### Table of minimum direct gap, density and mean nearest-neighbour distance for crystals that contain gallium

The table lists 9 crystals that contain gallium together with their minimum direct gap, density and mean nearest-neighbour distance, as calculated with PBE+D3 in CP2K.

| crystal | minimum direct gap (eV) | density (g/cm³) | mean nearest-neighbour distance (Å) |
|---|---|---|---|
| GaIn2P3 (I-4m2) | 0.664 | 4.49 | 2.48 |
| Ga3As2P (P3m1) | 0.534 | 4.80 | 2.42 |
| Ga2InP3 (P3m1) | 0.804 | 4.29 | 2.40 |
| Ga3AsP2 (Imm2) | 1.098 | 4.47 | 2.38 |
| CaGaSiH (P3m1) | 1.316 | 3.42 | 2.08 |
| GaInO3 (P6_3/mmc) | 1.531 | 6.46 | 2.01 |
| Ga4InN5 (I-4m2) | 0.872 | 6.16 | 1.99 |
| GaInO3 (Cm) | 1.057 | 6.20 | 1.98 |
| Al2GaN3 (P3m1) | 2.901 | 4.23 | 1.90 |

As a rough rule here, the larger the mean nearest-neighbour distance, the smaller the minimum direct gap. A case that breaks the pattern is Ga3AsP2 next to Ga4InN5. Its mean nearest-neighbour distance is larger, 2.38 Å compared with 1.99 Å, and still its minimum direct gap is larger, 1.098 eV compared with 0.872 eV. Of the crystals in the table, GaIn2P3 has the largest mean nearest-neighbour distance, at 2.48 Å, and Al2GaN3 the smallest, at 1.90 Å.